**Calculated volume per atom and density for crystals of space group I4/mmm**

Here are 12 crystals of space group I4/mmm together with their volume per atom and density. These values are calculated, not measured: the method is revTPSS, and the program is VASP. The mean atomic mass listed here follows from the formula and does not depend on the calculations.

| crystal | mean atomic mass (u) | volume per atom (Å³) | density (g/cm³) |
|---|---|---|---|
| Sc2BC2 | 25 | 11.81 | 3.51 |
| Sc2GaN3 | 34 | 10.96 | 5.09 |
| ZrTi2N3 | 38 | 10.49 | 6.04 |
| Sr2SiO4 | 38 | 12.14 | 5.22 |
| Sr2ZrO4 | 47 | 15.62 | 5.02 |
| AlGaNi12Si2 | 54 | 10.59 | 8.40 |
| Cs2Rb2Br2O | 88 | 42.05 | 3.46 |
| Ge3Te2Se | 92 | 24.01 | 6.36 |
| SnPb4S5 | 111 | 25.88 | 7.11 |
| SnPb4Se5 | 134 | 28.58 | 7.80 |
| Ta3Pd2 | 151 | 16.45 | 15.26 |
| SnPb4Te5 | 159 | 33.69 | 7.81 |

There is a clear tendency here: where the mean atomic mass is higher, the volume per atom is usually larger too. An exception appears with Ta3Pd2 and Cs2Rb2Br2O. Although Ta3Pd2 has the higher mean atomic mass (151 u against 88 u), its volume per atom of 16.45 Å³ is smaller than the 42.05 Å³ of Cs2Rb2Br2O.